### Results for crystals that contain scandium: volume per atom and density

This section reports volume per atom and density of 21 crystals that contain scandium, computed with SevenNet-l3i5 in SevenNet. The column of mean atomic mass is included for reference and is determined by composition alone.

```
crystal,mean atomic mass (u),volume per atom (Å³),density (g/cm³)
Sc2ZrAs2S2 (Pmmm),56.44,21.6,4.34
ScGaInN3 (Cm),45.25,14.1,5.34
ScCuTe2 (P3m1),90.93,26.3,5.75
LiScNbS4 (P2/m),39.01,19.5,3.31
LuScSi2O7 (C2),35.28,12.2,4.79
LaScTaNbO8 (P1),48.81,12.8,6.33
Sc3GaN4 (P4/mmm),32.58,11.2,4.83
ScN (WC type),29.48,11.8,4.16
LuMgScGe2 (Cmmm),77.90,20.5,6.32
ScAlGaN3 (Cmcm),30.61,10.1,5.04
Y2Sc3AlN6 (P3m1),35.31,12.1,4.85
LaScZnO4 (I4mm),44.75,12.9,5.75
ScFeBi2O6 (R3),61.48,13.4,7.59
ScAl2In2N5 (R3m),39.86,13.5,4.89
Y2ScAlN4 (P2/m),38.22,12.5,5.10
ScGaSiGeO7 (P1),29.76,11.7,4.24
LaScAu2O4 (C2/m),80.23,16.9,7.86
ScInO3 (P6_3/mmc),41.55,13.3,5.20
ScTaSn2O6 (Fm-3m),55.93,13.6,6.81
YSc2Al3O9 (Cmmm),26.92,10.0,4.47
YSc2N3 (P2_1/m),36.81,12.7,4.83
```

A larger volume per atom mostly goes with a higher mean atomic mass in this set. LiScNbS4 and LaScTaNbO8 do not follow this tendency. LiScNbS4 has the larger volume per atom (19.5 Å³ against 12.8 Å³), but its mean atomic mass (39.01 u) is lower than that of LaScTaNbO8 (48.81 u). Of the crystals listed, ScCuTe2 has the largest volume per atom, at 26.3 Å³, and YSc2Al3O9 the smallest, at 10.0 Å³.